The table lists the band gaps of 14 crystals of space group P4/mmm, calculated with HSE03 in VASP. The geometries used here were taken from earlier relaxations with PBEsol. The values of mean atomic mass were taken from the formulas and were not part of the computed results.

| crystal | mean atomic mass (u) | band gap (eV) |
|---|---|---|
| GaAlN2 | 31.18 | 2.26 |
| ScAlN2 | 24.99 | 1.60 |
| Cs2ICl | 107.04 | 5.03 |
| La2Ti2SeO5 | 53.25 | 0.00 |
| SrMgF4 | 31.32 | 7.68 |
| TiSnPb2O6 | 67.70 | 2.82 |
| BaSrHf2O6 | 67.79 | 4.90 |
| KLaSn2Se6 | 88.93 | 0.00 |
| LaSc2S4I | 60.50 | 1.33 |
| ScGaN2 | 35.67 | 0.45 |
| KScTi2O6 | 27.58 | 3.02 |
| InAlN2 | 42.45 | 2.21 |
| ScInN2 | 46.95 | 1.47 |
| SrTi2PbO6 | 48.65 | 2.45 |

The series ScAlN2 1.60 eV, ScGaN2 0.45 eV, ScInN2 1.47 eV differed only in one element, taken from successive rows of the same group, yet the band gap varied non-monotonically. In this set of crystals, the mean atomic mass varied without any apparent dependence on the band gap. For the 3 crystals that contain strontium, the band gap averaged 5.01 eV. The other crystals averaged 1.84 eV.